So far I have finished 6 single layers. The table shows their effective hole mass, ionisation energy, mean nearest-neighbour distance and effective electron mass, all calculated with PBE in GPAW.

| crystal | hole mass (mₑ) | ionisation energy (eV) | mean nearest-neighbour distance (Å) | electron mass (mₑ) |
|---|---|---|---|---|
| Ga3P2N | 0.71 | 4.9 | 2.0251 | 0.120 |
| Ga7InSe5S3 | 2.87 | 5.9 | 2.4453 | 0.193 |
| In8Se5S3 | 4.40 | 6.0 | 2.6039 | 0.204 |
| Zr3HfS8 | 0.26 | 6.5 | 2.5619 | 0.451 |
| ZrTiSnS6 | 0.27 | 6.5 | 2.4874 | 0.511 |
| ReMoS4 | 1.08 | 4.7 | 2.3955 | 1.232 |

As far as I can see, the ionisation energy tends to follow the mean nearest-neighbour distance: where the mean nearest-neighbour distance is larger, the ionisation energy is usually higher too. The trend does not hold for In8Se5S3 and ZrTiSnS6. Although the mean nearest-neighbour distance of In8Se5S3 is larger (2.6039 Å compared with 2.4874 Å), its ionisation energy of 6.0 eV is lower than the 6.5 eV of ZrTiSnS6.